**Table of transverse speed of sound and elastic constant C11 for crystals that contain indium**

I ran PET-OMat-S calculations in UPET for 15 crystals that contain indium, and the table collects their transverse speed of sound and elastic constant C11.

```
crystal	structure	transverse speed of sound (km/s)	C11 (GPa)
K2InTl	F-43m	0.82	19
In2AuSb3	P-3m1	1.16	57
Li2InSb	P4/mmm	1.90	59
GaIn2Sb2As	I-4m2	2.03	76
Mg2InCuS4	I-42m	2.61	77
AlIn3P4	P-43m	2.87	94
AlInSbP	R3m	2.60	97
LiIn2Ir	Heusler	1.87	117
Al2In4P3N3	P3m1	2.53	117
InCo2	P6_3/mmc	1.59	181
ScIn2N3	P3m1	3.05	209
InNi2Au	P4/mmm	2.14	214
AlGaInN3	P6_3mc	3.96	270
Y2In3N5	I4/mmm	3.68	275
InFe3C	Pm-3m	3.33	288
```

On the whole, elastic constant C11 rises with transverse speed of sound in this table, with some exceptions. One exception is Mg2InCuS4: its transverse speed of sound is higher than that of InCo2 (2.61 km/s against 1.59 km/s), yet its elastic constant C11 is lower (77 GPa against 181 GPa). AlIn3P4 and InNi2Au likewise do not fit. Of the two, AlIn3P4 has the higher transverse speed of sound, 2.87 km/s as opposed to 2.14 km/s, yet I get an elastic constant C11 of 94 GPa for AlIn3P4, which is lower than the 214 GPa of InNi2Au.